Computed volume per atom and density for a set of elemental crystals

Here we look at 8 elemental crystals. For each of them the table gives the volume per atom and density, calculated with PBE+SOC in VASP.

```
crystal  structure  volume per atom (Å³)  density (g/cm³)
Zn             bcc                  15.4             7.04
Ti             bcc                  17.2             4.62
Pb             bcc                  32.2            10.69
Sb            R-3m                  32.2             6.28
La             bcc                  37.7             6.12
Sr             fcc                  54.6             2.66
Ba             bcc                  62.5             3.65
Rb             bcc                  90.7             1.56
```

If we compare the volume per atom with the density, we see a general tendency for a larger volume per atom to come with a lower density. The tendency is not without exceptions. Compare Pb with Ti: the volume per atom of Pb, 32.2 Å³, is larger than the 17.2 Å³ of Ti, and yet the density of Pb, 10.69 g/cm³, is higher than that of Ti, 4.62 g/cm³. The mean atomic mass of Pb is 207.20 u, while that of Ti is 47.87 u. Because density is mean atomic mass over volume per atom, this larger mass is what makes Pb the denser of the two, despite its larger volume per atom. Of all the crystals listed, Rb has the largest volume per atom, at 90.7 Å³. The smallest volume per atom belongs to Zn, at 15.4 Å³.